Electron affinity, band gap and ionisation energy in a set of films that contain gallium

In the following table I have gathered the electron affinity, band gap and ionisation energy of 8 films that contain gallium, which were obtained from revPBE calculations carried out in GPAW. The crystal structures used here had already been relaxed with PBE before these calculations were carried out.

| crystal | crystal structure | film | electron affinity (eV) | band gap (eV) | ionisation energy (eV) |
|---|---|---|---|---|---|
| GaInAsN(11-20) | P3m1 | 7.4 Å | 4.168 | 0.3 | 4.5 |
| GaSb(110) | zinc blende | 13.2 Å | 3.757 | 0.5 | 4.3 |
| AlGaAsN(11-20) | R3m | 5.3 Å | 4.067 | 0.6 | 4.6 |
| GaP(110) | zinc blende | 7.8 Å | 3.967 | 1.4 | 5.3 |
| Al4GaAs2P3(100) | Imm2 | 7.9 Å | 4.077 | 1.4 | 5.5 |
| Ga4AsP2N(100) | – | 8 Å, N at the surface | 3.890 | 1.4 | 5.3 |
| Ga2AsP(100) | – | 8 Å, As at the surface | 3.646 | 1.7 | 5.3 |
| GaInP2(11-20) | P3m1 | 8.1 Å | 3.626 | 1.8 | 5.4 |

At 1.8 eV, the band gap of GaInP2(11-20) is the largest in the table, whereas GaInAsN(11-20) has the smallest band gap, with 0.3 eV. The ionisation energy and the band gap appear to be linked, since a higher ionisation energy generally comes with a larger band gap in this set. An example that breaks the trend is Al4GaAs2P3(100), whose ionisation energy of 5.5 eV is higher than the 5.3 eV of Ga2AsP(100), but whose band gap of 1.4 eV is smaller than the 1.7 eV of Ga2AsP(100). If the table is split into the 5 crystals that contain phosphorus and the others, the mean band gap is 1.5 eV for the first group and 0.5 eV for the second.